# Maximum atomic spin moment and density of states near the Fermi level across point defects in crystals that contain cobalt

This page collects 13 point defects in crystals that contain cobalt together with their maximum atomic spin moment and density of states near the Fermi level, which we calculated with PBE using VASP.

| crystal | crystal structure | defect | max. spin moment of an atom (μB) | DOS within 0.4 eV of the Fermi level (states/eV per atom) |
|---|---|---|---|---|
| MnCo4Ni3 | P-4m2 | 8.33% Cu | 3.08 | 1.2 |
| Fe2Co3Ni3 | P-4m2 | 16.7% Pd | 2.85 | 0.9 |
| Fe2CoPd | P4/mmm | 25% Cu | 2.84 | 0.8 |
| Fe4Co3Ni | I4/mmm | Ni vacancy, cell of 31 atoms | 2.80 | 0.9 |
| Co2SiO4 | spinel | Co vacancy, cell of 27 atoms | 2.78 | 0.6 |
| AlCo4SiO8 | F-43m | Ga-doped, cell of 28 atoms | 2.67 | 0.5 |
| Co8Ni3Ir3 | P3m1 | 4.17% Fe | 2.64 | 1.2 |
| Co2NiCu3 | P-3m1 | 25% Pd | 1.72 | 0.8 |
| Co | fcc | Cu-doped, cell of 27 atoms | 1.67 | 1.1 |
| Co2Cu3 | R-3m | 7.14% Ni | 1.60 | 0.9 |
| Fe3CoB4 | Pm | 6.25% P | 1.43 | 0.8 |
| Ti2Co3Rh3 | P-4m2 | 8.33% Ni | 0.82 | 1.2 |
| Al2CoCu | P4/mmm | 25% Ru | 0.46 | 0.4 |

We could not find any clear connection between the maximum atomic spin moment and the density of states near the Fermi level in these crystals.